The table lists band gaps for 7 crystals that contain zirconium, calculated with MN15 in VASP 6.6.1. A prior relaxation with PBEsol supplies the structures used here. Mean atomic masses come from the chemical formulas, not from the calculations.

<table>
<tr><th>crystal</th><th>structure</th><th>band gap (eV)</th><th>mean atomic mass (u)</th></tr>
<tr><td>ZrZnAg2Se4</td><td>I-42m</td><td>3.37</td><td>86.0</td></tr>
<tr><td>Zr2Zn2CuAg3Se8</td><td>C2</td><td>3.28</td><td>83.3</td></tr>
<tr><td>ZrZnCuAgSe4</td><td>I-4</td><td>3.41</td><td>80.5</td></tr>
<tr><td>Zr2Zn2Cu3AgSe8</td><td>C2</td><td>3.33</td><td>77.7</td></tr>
<tr><td>ZrZnCu2Se4</td><td>I-42m</td><td>3.43</td><td>74.9</td></tr>
<tr><td>ZrHfO4</td><td>I4_1/a</td><td>7.73</td><td>55.6</td></tr>
<tr><td>ZrO2</td><td>P4_2/nmc</td><td>7.51</td><td>41.1</td></tr>
</table>

Across the table, band gaps and mean atomic masses mostly move in opposite directions. Not every pair follows the rule. The band gap of ZrZnAg2Se4 is larger than that of Zr2Zn2CuAg3Se8, 3.37 eV against 3.28 eV, yet its mean atomic mass, 86.0 u, is higher than that of Zr2Zn2CuAg3Se8, 83.3 u. The 4 crystals that contain silver have a mean band gap of 3.35 eV, the rest 6.22 eV.